Below are 10 crystals of space group Cm. For each, the maximum zone-centre phonon frequency without LO shift, Poisson's ratio and Debye temperature are given. The values come from MACE-MPA-0 calculations in MACE.

```
crystal      max. phonon at Γ, no LO shift (cm⁻¹)  Poisson's ratio  elastic Debye temperature (K)
Sc3Ga2InN6                                    589           0.2734                          623.5
Al2Ga3InSb6                                   289           0.3143                          173.8
ZnCdHgTe3                                     159           0.3227                          160.3
AlGaBi2                                       246           0.3273                          170.1
MnCoPd2                                       197           0.3274                          326.4
In6Sb3As2P                                    249           0.3284                          177.7
Cd6TeSe5                                      181           0.3451                          167.8
GeSn3C2                                       498           0.3544                          266.7
Mg2Zn3CdO6                                    568           0.3598                          382.6
Y2ZrHfO7                                      784           0.3706                          312.0
```

- The maximum zone-centre phonon frequency without LO shift ranges from 159 cm⁻¹ for ZnCdHgTe3 to 784 cm⁻¹ for Y2ZrHfO7.
- In most cases a higher Debye temperature goes with a higher maximum zone-centre phonon frequency without LO shift. This is a tendency, not a law.
- Compare MnCoPd2 and Al2Ga3InSb6. The Debye temperature of MnCoPd2 is higher: 326.4 K against 173.8 K. But its maximum zone-centre phonon frequency without LO shift is lower: 197 cm⁻¹ against 289 cm⁻¹.
- Likewise, the Debye temperature of Mg2Zn3CdO6, 382.6 K, is higher than that of Y2ZrHfO7, 312.0 K. The maximum zone-centre phonon frequency without LO shift of Mg2Zn3CdO6 is lower, however: 568 cm⁻¹ compared with 784 cm⁻¹.